For 9 crystals that contain germanium I computed density, formation energy and volume per atom at the PBEsol level in VASP. The table gives the values.

```
crystal      structure  density (g/cm³)  formation energy (eV/atom)  volume per atom (Å³)
Zr4Ge3Sn          P3m1              6.8                       −0.14                  21.3
Si3Ge3P8            Pm              3.1                        0.13                  21.0
Ge7C             P-43m              5.4                        0.31                  20.0
GeSn3C2         Cmc2_1              6.5                        0.70                  19.2
Pd2Pt2Si3Ge         Pm             10.5                       −0.64                  15.0
HgGeO3            C2/m              8.8                       −1.09                  12.2
Zn3Ni12Ge        Im-3m              9.2                       −0.17                  10.9
ZnIn2GeO6       P4/mmm              7.1                       −1.07                  10.9
Ti3GeO8           C2/m              4.7                       −2.79                  10.1
```

The largest volume per atom in the table belongs to Zr4Ge3Sn (21.3 Å³), the smallest to Ti3GeO8 (10.1 Å³). Crystals with a larger volume per atom mostly have a higher formation energy as well. This does not hold for Zr4Ge3Sn and GeSn3C2. Although Zr4Ge3Sn has the larger volume per atom (21.3 Å³ against 19.2 Å³), its formation energy of −0.14 eV/atom is lower than that of GeSn3C2, 0.70 eV/atom.